# Table of change in volume per atom and maximum gap near the Fermi level for point defects in crystals that contain barium

We ran PBE calculations in GPAW for 7 point defects in crystals that contain barium. The table shows the resulting change in volume per atom and maximum gap near the Fermi level.

```
crystal,crystal structure,defect,change in volume (%),max. gap near the Fermi level (eV)
BaSrTi2O6,R3m,8.33% Cl,5.3,1.849
BaTiO3,Amm2,25% Ni,-2.5,1.281
BaI2,P-62m,16.7% Se,-3.5,1.918
BaClF,P4/nmm,25% O,1.4,4.450
BaCdSbF,P4/nmm,25% Te,1.4,0.352
Ba4MgZnAs4,I222,12.5% Cs,1.7,0.871
BaAg2SnSe4,I222,25% Cd,0.4,0.249
```

The maximum gap near the Fermi level is largest for BaClF with 25% O (4.450 eV) and smallest for BaAg2SnSe4 with 25% Cd (0.249 eV). Plot maximum gap near the Fermi level against change in volume per atom for these crystals. The points show no clear pattern.